**Density, volume per atom and formation energy across crystals of three elements**

For 10 crystals of three elements, we calculated the density, volume per atom and formation energy with PET-MAD-S 1.6, using UPET 0.3.1, and collect the results here. Mean atomic masses come from the chemical formulas, not from the calculations.

```
crystal	structure	density (g/cm³)	volume per atom (Å³)	mean atomic mass (u)	formation energy (eV/atom)
Cu4SbAs	P4mm	8.3	15.10	75.14	0.0443
Li2In2Ag	R3m	6.2	18.90	70.28	-0.2806
Na2PdH4	I4/mmm	2.8	13.03	22.35	-0.2901
CaAlSi	P-6m2	2.4	22.29	31.72	-0.4482
Ga3AlAs4	P3m1	4.9	22.86	66.98	-0.4747
ZnHgSe2	P6_3mc	6.8	26.06	105.98	-0.5313
CdPbSe2	P-4m2	5.8	34.08	119.39	-0.5603
K2PdAs2	Cmcm	3.9	28.24	66.89	-0.6302
Ba3Al2Sn2	Immm	4.6	35.95	100.48	-0.6500
ZnCd3S4	Cmmm	5.7	19.48	66.36	-0.7282
```

- The largest volume per atom in the table belongs to Ba3Al2Sn2 (35.95 Å³), the smallest to Na2PdH4 (13.03 Å³).
- Crystals with a larger volume per atom tend to have a lower formation energy.
- ZnHgSe2 runs against this trend: its volume per atom is larger than that of ZnCd3S4 (26.06 Å³ against 19.48 Å³), yet its formation energy, at −0.5313 eV/atom, is higher than the −0.7282 eV/atom of ZnCd3S4.